Calculated density, band gap and mean nearest-neighbour distance of crystals that contain magnesium

Calculated values of the density, band gap and mean nearest-neighbour distance for 12 crystals that contain magnesium are summarized below. The calculations used r2SCAN as implemented in the unnamed plane-wave code. The mean atomic mass in the table is not a result of the calculations but follows directly from the formula.

| crystal | structure | density (g/cm³) | mean atomic mass (u) | band gap (eV) | mean nearest-neighbour distance (Å) |
|---|---|---|---|---|---|
| MgSn3 | P6_3/mmc | 6.21 | 95 | 0.000 | 3.2410 |
| La4Mg3InAg8 | Pm-3m | 7.06 | 100 | 0.000 | 3.1149 |
| Mg2AgAu | P4/mmm | 8.30 | 88 | 0.000 | 2.8434 |
| MgCdTe2 | Cm | 4.72 | 98 | 2.035 | 2.8072 |
| Mg2AlAgTe4 | I-42m | 4.46 | 87 | 2.307 | 2.6952 |
| MgCu2SnS4 | I-4 | 4.01 | 50 | 0.668 | 2.3408 |
| MgHf2IN3 | P4/mmm | 8.71 | 79 | 0.000 | 2.2750 |
| MgCd2TeO6 | Fm-3m | 6.73 | 47 | 0.639 | 2.0709 |
| MgO | wurtzite | 2.84 | 20 | 4.219 | 1.9710 |
| Mg2Nb2O7 | C2/m | 3.88 | 31 | 3.903 | 1.8870 |
| SrMgO4 | P2_1/c | 4.07 | 29 | 3.311 | 1.7369 |
| Ca3MgC8 | Immm | 2.06 | 20 | 2.228 | 1.6406 |

A similar density does not imply a similar band gap, as MgCu2SnS4 and SrMgO4 show: 4.01 g/cm³ and 4.07 g/cm³ in density, but 0.668 eV and 3.311 eV in band gap. In general, the band gap is smaller where the density is higher, with some exceptions.

An example that departs from the trend is Mg2AlAgTe4. Its density of 4.46 g/cm³ lies above the 4.01 g/cm³ of MgCu2SnS4, yet its band gap is larger: 2.307 eV against 0.668 eV. A mean band gap of 3.018 eV is found for the 4 crystals that contain oxygen, compared with 0.905 eV for the rest.